**Electron affinity, minimum direct gap and ionisation energy of single layers**

The values of electron affinity, minimum direct gap and ionisation energy below were calculated, not measured. They cover 8 single layers and were obtained with PW91 in GPAW. The geometries used here were relaxed with rev-vdW-DF2 first.

```
crystal     electron affinity (eV)  minimum direct gap (eV)  ionisation energy (eV)
AlPN2                         4.27                     2.24                   5.940
BAs                           4.19                     0.77                   4.954
GeSnBi4Te8                    4.04                     1.07                   4.807
WS2                           3.87                     1.89                   5.755
WSe2                          3.40                     1.64                   5.038
Ge2SeS                        3.36                     1.38                   4.660
PbSe                          3.24                     1.24                   4.479
BN                            1.26                     4.68                   5.870
```

- The ionisation energy and the minimum direct gap tend to rise together.
- The tendency does not hold for BAs and Ge2SeS. BAs has a higher ionisation energy (4.954 eV vs. 4.660 eV). Its minimum direct gap is nonetheless smaller (0.77 eV vs. 1.38 eV).
- The mean ionisation energy is 4.726 eV among the 3 crystals that contain selenium. It is 5.465 eV among the others.
- The ionisation energy ranges from 4.479 eV for PbSe to 5.940 eV for AlPN2.